Calculations with PBE in the unnamed code provided the density, mean nearest-neighbour distance and maximum atomic spin moment of the 8 crystals that contain manganese listed here. Mean atomic masses are obtained from the chemical formula, not from the calculations.

```
crystal,structure,density (g/cm³),mean atomic mass (u),mean nearest-neighbour distance (Å),max. spin moment of an atom (μB)
NbMnP2,P-3m1,6.03,52,2.3952,2.0
Mn3Al2Co6Sb,P-3m1,7.85,58,2.4604,2.9
Mn3In2Co6Sb,P-3m1,8.99,72,2.5599,3.1
MnGaNi2,Heusler,8.22,61,2.5133,3.3
Mn3Ga2InNi6,P-3m1,8.35,64,2.4853,3.4
MnCu2SnS4,I-42m,4.31,54,2.3486,3.9
MnHgSe2,Cm,6.22,103,2.5670,4.1
MnTe,R-3m,6.28,91,2.8897,4.2
```

In this set, NbMnP2 has the smallest maximum atomic spin moment, 2.0 μB, and MnTe the largest, 4.2 μB. The maximum atomic spin moment and the mean atomic mass tend to rise together: a larger maximum atomic spin moment usually comes with a higher mean atomic mass. MnCu2SnS4 and Mn3In2Co6Sb run against this tendency. The maximum atomic spin moment is 3.9 μB for MnCu2SnS4 and 3.1 μB for Mn3In2Co6Sb, but the mean atomic mass of MnCu2SnS4, 54 u, is lower than that of Mn3In2Co6Sb, 72 u.